**Maximum atomic spin moment and maximum gap near the Fermi level for a set of point defects in crystals that contain aluminium**

Calculations with PBEsol+D3(BJ) in SIESTA 5.4.2 provided the maximum atomic spin moment and maximum gap near the Fermi level of 9 point defects in crystals that contain aluminium, which are summarized in the table below. Structural relaxation had been done separately, with PBEsol, prior to the calculations reported here.

| crystal | crystal structure | defect | max. spin moment of an atom (μB) | max. gap near the Fermi level (eV) |
|---|---|---|---|---|
| Al2In2AsP3 | Cm | As vacancy, +0.5% biaxial strain in the (001) plane, cell of 31 atoms | 0.25 | 1.0 |
| AlF3 | Cmcm | Pb-doped, cell of 24 atoms | 0.33 | 4.9 |
| Al3GaIn2N6 | Cm | C-doped, cell of 36 atoms | 0.38 | 1.4 |
| GaAlN2 | Pmn2_1 | C-doped, cell of 32 atoms | 0.41 | 2.5 |
| Zn2AlGa3O8 | R-3m | Zn vacancy, cell of 27 atoms | 0.48 | 2.7 |
| Al2GaInO6 | Cm | Al vacancy (6-fold site), cell of 29 atoms | 0.62 | 2.5 |
| AlInO3 | R32 | N-doped, cell of 40 atoms | 0.67 | 1.4 |
| Al4Bi2O9 | Pbam | N-doped, cell of 30 atoms | 0.85 | 1.3 |
| NaAlSi2O6 | C2/c | Si vacancy, cell of 39 atoms | 1.14 | 4.1 |

The maximum atomic spin moment does not follow the maximum gap near the Fermi level in any evident way for this set of crystals. The 5 crystals that contain oxygen have a mean maximum atomic spin moment of 0.75 μB, the others one of 0.34 μB. The maximum atomic spin moment ranges from 0.25 μB for the As vacancy in Al2In2AsP3 to 1.14 μB for the Si vacancy in NaAlSi2O6.